**Crystals that contain nickel: calculated net spin moment per atom and formation energy**

The table lists the net spin moment per atom and formation energy of 16 crystals that contain nickel, as calculated at the PBEsol level with Quantum ESPRESSO.

```
crystal        structure  net moment per atom (μB)  formation energy (eV/atom)
Fe2Ni          CdI2 type                       1.9                        0.05
Co3Ni3Pt             R3m                       1.0                        0.05
CoNi6Cu           P4/mmm                       0.7                        0.01
FeNi             WC type                       1.6                        0.01
Mn4CoNiCu2Sb4      I-42m                       1.4                       -0.01
Fe5Co4Ni          P4/mmm                       2.2                       -0.01
FeNiPt2           P4/mmm                       1.2                       -0.20
Co2NiB              Pnma                       0.7                       -0.21
InNiBr3             Pnma                       0.4                       -0.57
CdNi2O4         I4_1/amd                       0.3                       -0.89
CdNi2O4           I4_1/a                       0.3                       -0.89
LiNi3AgSnO8          R3m                       0.1                       -1.03
MgNi2O4           spinel                       0.3                       -1.37
LaNi3B4O12           R32                       0.1                       -1.93
Ti2MnNiO6             R3                       0.3                       -2.30
Ba2NiB6O12           R-3                       0.1                       -2.48
```

A tendency is observed for the net spin moment per atom to be larger where the formation energy is higher. Co3Ni3Pt goes against this: its formation energy is higher than that of Fe5Co4Ni (0.05 eV/atom against -0.01 eV/atom), yet its net spin moment per atom is smaller (1.0 μB against 2.2 μB). The 4 crystals that contain iron have a mean net spin moment per atom of 1.7 μB, while the mean for the others is 0.5 μB.

Calculations of this kind do not establish that every crystal listed can be made. Some of them exist only on paper.